The table covers 7 crystals that contain hafnium. Its columns give the minimum optical phonon frequency and maximum zone-centre phonon frequency without LO shift, computed with PET-OMat-S in UPET 0.3.1.

```
crystal            min. optical phonon at Γ (cm⁻¹)  max. phonon at Γ, no LO shift (cm⁻¹)
BaHfV2O7 (Imma)                            −244.81                                   955
HfTi2Nb3C6 (C2/m)                           137.68                                   710
HfGeO4 (P4/mmm)                            −376.46                                   666
Hf3VN4 (Imm2)                               103.64                                   660
Hf4Mo3C3N4 (I4mm)                          −130.67                                   620
HfTiS4 (P-4m2)                             −106.88                                   383
ZrHfTi2Si4 (Pmmm)                           −60.44                                   361
```

There is no clear link between minimum optical phonon frequency and maximum zone-centre phonon frequency without LO shift in this table. HfTi2Nb3C6 has the highest minimum optical phonon frequency in the table, at 137.68 cm⁻¹. HfGeO4 has the lowest minimum optical phonon frequency, at −376.46 cm⁻¹. Look for negative frequencies first. Each one is an imaginary frequency, and even one is enough to show that the structure is unstable in this form.